### Debye temperature, density, estimated Vickers hardness and Poisson's ratio of crystals that contain arsenic

For 7 crystals that contain arsenic, we compute the Debye temperature, density, estimated Vickers hardness and Poisson's ratio with r2SCAN, using the unnamed plane-wave code, and collect the results in the table below.

| crystal | structure | elastic Debye temperature (K) | density (g/cm³) | estimated Vickers hardness (GPa) | Poisson's ratio |
|---|---|---|---|---|---|
| Al2Ga2AsP3 | Fmm2 | 457.97 | 3.6 | 8 | 0.245 |
| Al3AsP2 | P3m1 | 498.42 | 2.8 | 7 | 0.258 |
| Ga6Sb2AsP3 | C2 | 353.93 | 4.9 | 7 | 0.232 |
| Al6SbAs4P | Cm | 395.33 | 3.6 | 6 | 0.259 |
| AlInAs2 | I-42d | 311.56 | 4.8 | 5 | 0.269 |
| In2AsP | P3m1 | 273.57 | 5.1 | 5 | 0.285 |
| InAs | wurtzite | 245.98 | 5.5 | 4 | 0.288 |

Of all the crystals here, InAs shows the highest density, at 5.5 g/cm³, while Al3AsP2 shows the lowest density, at 2.8 g/cm³. Most crystals follow one pattern here: the higher the Debye temperature, the lower the density.

Ga6Sb2AsP3 does not follow this trend. Its Debye temperature is higher than that of AlInAs2 (353.93 K against 311.56 K), but its density is higher (4.9 g/cm³ against 4.8 g/cm³). Averaged over the 4 crystals that contain aluminium, the density is 3.7 g/cm³. For the remaining crystals, the mean is 5.2 g/cm³.